The table lists the longitudinal speed of sound and maximum zone-centre phonon frequency without LO shift of 8 crystals of space group R3m that contain copper. All values were calculated with EAM in LAMMPS.

| crystal | longitudinal speed of sound (km/s) | max. phonon at Γ, no LO shift (cm⁻¹) |
|---|---|---|
| Al3CuAg | 5.3 | 292.3 |
| CoNi2Cu2 | 5.2 | 300.1 |
| CoNi3Cu4 | 5.1 | 303.9 |
| Al2Cu2Ag | 5.0 | 274.6 |
| AlCu2Ag2 | 4.3 | 262.6 |
| CoCu2Ag | 4.3 | 259.6 |
| AlNiCu3 | 4.1 | 271.7 |
| Cu2AgPt | 3.9 | 240.3 |

In most cases, a higher longitudinal speed of sound goes with a higher maximum zone-centre phonon frequency without LO shift. Al3CuAg runs against this tendency when compared with CoNi3Cu4. Its longitudinal speed of sound is higher, with 5.3 km/s as opposed to 5.1 km/s. Its maximum zone-centre phonon frequency without LO shift, however, is lower, with 292.3 cm⁻¹ as opposed to 303.9 cm⁻¹. A mean maximum zone-centre phonon frequency without LO shift of 291.9 cm⁻¹ is found for the 3 crystals that contain nickel. The other crystals give a mean of 265.9 cm⁻¹. Of the crystals listed, CoNi3Cu4 has the highest maximum zone-centre phonon frequency without LO shift, at 303.9 cm⁻¹. The lowest maximum zone-centre phonon frequency without LO shift belongs to Cu2AgPt, at 240.3 cm⁻¹.